# Table of computed density of states near the Fermi level, change in volume per atom and distance to the site's neighbours for point defects in crystals that contain aluminium

We compute the density of states near the Fermi level, change in volume per atom and distance to the site's neighbours of 8 point defects in crystals that contain aluminium with PBEsol, using VASP, and collect the results in the table below.

```
crystal     crystal structure                                           defect  DOS within 0.4 eV of the Fermi level (states/eV per atom)  change in volume (%)  mean distance to neighbours (Å)
KNa3Al2In2              P-4m2                       Sn-doped, cell of 32 atoms                                                       0.24                   0.3                            3.232
Li9Al4                   C2/m                       Hg-doped, cell of 26 atoms                                                       0.29                   0.3                            2.935
ZrAl3                  I4/mmm                                         8.33% Hg                                                       0.30                   2.4                            2.932
Al9CuAg2               P4/mmm                       Si-doped, cell of 48 atoms                                                       0.36                  −0.3                            2.841
LiAl                     R-3m  6.25% Mg, +2% biaxial strain in the (111) plane                                                       0.21                   0.5                            2.824
Al                     I4/mmm                                         1.56% Ir                                                       0.38                  −0.9                            2.763
Al3NiPtRh                P4mm                                         8.33% Fe                                                       0.48                  −0.3                            2.701
Al4RhIr                P4/mmm                       Ru-doped, cell of 24 atoms                                                       0.34                   0.0                            2.583
```

The highest density of states near the Fermi level belongs to Al3NiPtRh with 8.33% Fe (0.48 states/eV per atom) and the lowest density of states near the Fermi level to LiAl with 6.25% Mg (0.21 states/eV per atom). The density of states near the Fermi level and the change in volume per atom run in opposite directions: where the density of states near the Fermi level is higher, the change in volume per atom is usually smaller. One exception is ZrAl3 with 8.33% Hg: its density of states near the Fermi level is higher than that of Sn-doped KNa3Al2In2 (0.30 states/eV per atom against 0.24 states/eV per atom), yet its change in volume per atom is larger (2.4 % against 0.3 %).